## Calculated values of band gaps, crystals of space group C222

For 7 crystals of space group C222, the band gaps were calculated with LDA in SIESTA 5.4.2. The results are given below. Geometries come from a prior relaxation with PBE. No calculation is needed for the mean atomic mass, which is fixed by the formula.

```
crystal     band gap (eV)  mean atomic mass (u)
Cr2MoSn6             0.00                101.36
AlGaIn4As6           0.00                 83.79
Cr2MoGe6             0.00                 70.64
Cr2MoSi6             0.18                 40.94
SnC2O6               1.99                 26.53
ZrHfGe2O8            2.54                 45.25
ZrHfSi2O8            3.45                 37.82
```

Of the crystals listed, 3 contain oxygen. Their mean band gap is 2.66 eV, while the others average 0.04 eV. Crystals with a higher mean atomic mass tend to have a smaller band gap, though not without exception. Compare ZrHfGe2O8 and Cr2MoSi6: the mean atomic mass is 45.25 u for ZrHfGe2O8 and 40.94 u for Cr2MoSi6, so ZrHfGe2O8 has the higher mean atomic mass. Its band gap is nevertheless larger, at 2.54 eV against 0.18 eV.